## Table of shear modulus and heat capacity at 300 K for crystals that contain antimony

Listed are 8 crystals that contain antimony. For each, shear modulus and heat capacity at 300 K were calculated with r2SCAN, using VASP.

```
crystal          shear modulus (GPa)  isobaric heat capacity at 300 K (J/(K·mol of atoms))
In2SbAs (R3m)                     25                                                    24
In3SbAsP (Cm)                     28                                                    24
GaSb (R-3m)                       32                                                    24
BeSnSb2 (I-42d)                   34                                                    22
Al2SbAs (R3m)                     37                                                    22
Al3SbAsP (Cm)                     42                                                    22
IrSbS (P2_13)                     97                                                    23
B2SbAs (R3m)                     106                                                    18
```

A higher heat capacity at 300 K mostly goes with a lower shear modulus. IrSbS departs from the tendency relative to BeSnSb2: heat capacity at 300 K 23 J/(K·mol of atoms) against 22 J/(K·mol of atoms), shear modulus 97 GPa against 34 GPa. Its shear modulus is thus higher although its heat capacity at 300 K is higher.